Mean nearest-neighbour distance and surface energy in films with (010) faces

The table lists mean nearest-neighbour distance and surface energy for 13 films with (010) faces. All values were calculated with PET-MAD-S 1.6 in UPET 0.3.1.

```
crystal,crystal structure,film,mean nearest-neighbour distance (Å),surface energy (J/m²)
Ge2SiN4(010),P2_1/m,7.5 Å,1.7334,2.499
NbWO4(010),Cmmm,10.6 Å,1.9595,1.549
Si4GeC(010),Imm2,7.2 Å,2.1134,1.315
Fe2SiP(010),Pmc2_1,5.9 Å,2.1345,3.582
Sc5InN6(010),Cmmm,20.5 Å,2.2162,1.410
In4Te3O3(010),Cm,6.3 Å,2.2960,0.493
Al2SbP(010),Cm,6.2 Å,2.4222,0.757
Zn3Te2S(010),Cm,12.6 Å,2.4368,0.339
In3SbAsP(010),Cm,4.4 Å,2.5720,0.466
TiAl5Ru6(010),Cmmm,19.0 Å,2.5748,2.363
WSiGe(010),Pmmn,16.1 Å,2.5897,1.653
TiAl2(010),Pmmn,3.7 Å,2.6966,1.552
LaSi(010),Pnma,10.0 Å,2.7578,0.974
```

In this table, surface energy and mean nearest-neighbour distance show no clear relation.